### Calculated density, volume per atom and formation energy of crystals that contain carbon

The following table gives the density, volume per atom and formation energy of 18 crystals that contain carbon, as calculated with rev-vdW-DF2 in VASP. The column for the mean atomic mass was determined by the formula of each compound, not by the calculations.

| crystal | density (g/cm³) | mean atomic mass (u) | volume per atom (Å³) | formation energy (eV/atom) |
|---|---|---|---|---|
| VGeSnC (R3m) | 5.9 | 64 | 17.9 | 0.377 |
| Ta5Ge3Sn3C5 (P3m1) | 9.0 | 96 | 17.8 | 0.458 |
| GeSiC2 (P-3m1) | 4.0 | 31 | 12.8 | 0.503 |
| Si3Ge2PbC2 (R3m) | 5.8 | 58 | 16.6 | 0.210 |
| GePb3C4 (Pmm2) | 9.0 | 93 | 17.1 | 0.959 |
| AgAuB2C2 (P-3m1) | 8.7 | 58 | 11.1 | 0.329 |
| Hf2Te2C (I4/mmm) | 8.1 | 125 | 25.5 | -0.514 |
| ZrSi4Ge3C2 (R3m) | 4.5 | 45 | 16.4 | 0.214 |
| GeC11 (P-6m2) | 2.7 | 17 | 10.4 | 0.938 |
| Ti4TeSe3C2 (Amm2) | 4.8 | 58 | 20.3 | -0.646 |
| Hf4Ge3Sn2C3 (P3m1) | 8.2 | 100 | 20.2 | 0.250 |
| LiC12 (P6/mmm) | 2.3 | 12 | 8.5 | -0.061 |
| Sn6C (P-31c) | 7.2 | 103 | 23.8 | 0.430 |
| GePb8C7 (P3m1) | 9.2 | 113 | 20.4 | 1.348 |
| Ta2Si3GeC4 (P3m1) | 7.3 | 57 | 12.9 | 0.007 |
| SiSnPbC (Pmm2) | 6.7 | 92 | 22.7 | 0.383 |
| GeSn8C7 (P3m1) | 6.5 | 69 | 17.6 | 0.755 |
| MgTl2C2 (P-3m1) | 8.9 | 91 | 17.0 | 1.236 |

The density was highest for GePb8C7, at 9.2 g/cm³, and lowest for LiC12, at 2.3 g/cm³. In most cases, a higher density was accompanied by a higher mean atomic mass. A comparison of AgAuB2C2 and SiSnPbC gave a contrary result: AgAuB2C2 had a higher density (8.7 g/cm³, against 6.7 g/cm³ for SiSnPbC), but its mean atomic mass was lower (58 u, against 92 u). Although its atoms were heavier, SiSnPbC was the less dense of the two because they took up more room, with a volume per atom of 22.7 Å³ against 11.1 Å³ for AgAuB2C2. MgTl2C2 and Sn6C also departed from the tendency: the density of MgTl2C2 was higher (8.9 g/cm³ compared with 7.2 g/cm³), but its mean atomic mass (91 u) was lower than the mean atomic mass of Sn6C (103 u). The lower density of Sn6C despite its heavier atoms followed from their larger volume per atom: 23.8 Å³ for Sn6C and 17.0 Å³ for MgTl2C2. A similar density did not imply a similar mean atomic mass: Sn6C and Ta2Si3GeC4, with 7.2 g/cm³ and 7.3 g/cm³, had a mean atomic mass of 103 u and 57 u respectively.